Calculations with MACE-MPA-0+D3(BJ) in MACE 0.3.16 supply the elastic constant C33, elastic constant C12, Poisson's ratio and elastic constant C44 of the 14 crystals of space group P3m1 shown below.

```json
[
  {"crystal": "ScAlGaN3", "C33 (GPa)": 476.8, "C12 (GPa)": 156.79, "Poisson's ratio": 0.2779, "C44 (GPa)": 107},
  {"crystal": "Al5GaN6", "C33 (GPa)": 294.9, "C12 (GPa)": 135.79, "Poisson's ratio": 0.2509, "C44 (GPa)": 99},
  {"crystal": "GaAlN2", "C33 (GPa)": 370.9, "C12 (GPa)": 125.06, "Poisson's ratio": 0.2506, "C44 (GPa)": 92},
  {"crystal": "InAlN2", "C33 (GPa)": 353.3, "C12 (GPa)": 109.91, "Poisson's ratio": 0.2953, "C44 (GPa)": 61},
  {"crystal": "Ga4SbAs2P", "C33 (GPa)": 154.7, "C12 (GPa)": 47.09, "Poisson's ratio": 0.2939, "C44 (GPa)": 29},
  {"crystal": "GaAlAs2", "C33 (GPa)": 162.8, "C12 (GPa)": 65.61, "Poisson's ratio": 0.3215, "C44 (GPa)": 26},
  {"crystal": "MgZnCdO3", "C33 (GPa)": 206.6, "C12 (GPa)": 80.51, "Poisson's ratio": 0.3785, "C44 (GPa)": 21},
  {"crystal": "Zn2Cd2TeSe2S", "C33 (GPa)": 99.0, "C12 (GPa)": 41.75, "Poisson's ratio": 0.3536, "C44 (GPa)": 14},
  {"crystal": "GaInS2", "C33 (GPa)": 58.8, "C12 (GPa)": 26.76, "Poisson's ratio": 0.2307, "C44 (GPa)": 10},
  {"crystal": "Sn3Se2S4", "C33 (GPa)": 34.8, "C12 (GPa)": 40.08, "Poisson's ratio": 0.2494, "C44 (GPa)": 10},
  {"crystal": "CdHgSeS", "C33 (GPa)": 80.6, "C12 (GPa)": 44.60, "Poisson's ratio": 0.3965, "C44 (GPa)": 9},
  {"crystal": "ZnHg2Te2S", "C33 (GPa)": 78.3, "C12 (GPa)": 39.83, "Poisson's ratio": 0.4043, "C44 (GPa)": 9},
  {"crystal": "Hf4SeS7", "C33 (GPa)": 47.0, "C12 (GPa)": 30.54, "Poisson's ratio": 0.2513, "C44 (GPa)": 9},
  {"crystal": "GaTlS2", "C33 (GPa)": 62.8, "C12 (GPa)": 21.62, "Poisson's ratio": 0.2540, "C44 (GPa)": 8}
]
```

Of the crystals in the table, ZnHg2Te2S has the highest Poisson's ratio, at 0.4043, and GaInS2 the lowest, at 0.2307. The values of the elastic constant C44 and those of the Poisson's ratio vary independently of one another, as far as this table shows. Taking separately the 3 crystals that contain zinc, one obtains a mean Poisson's ratio of 0.3788. The remaining crystals give 0.2793.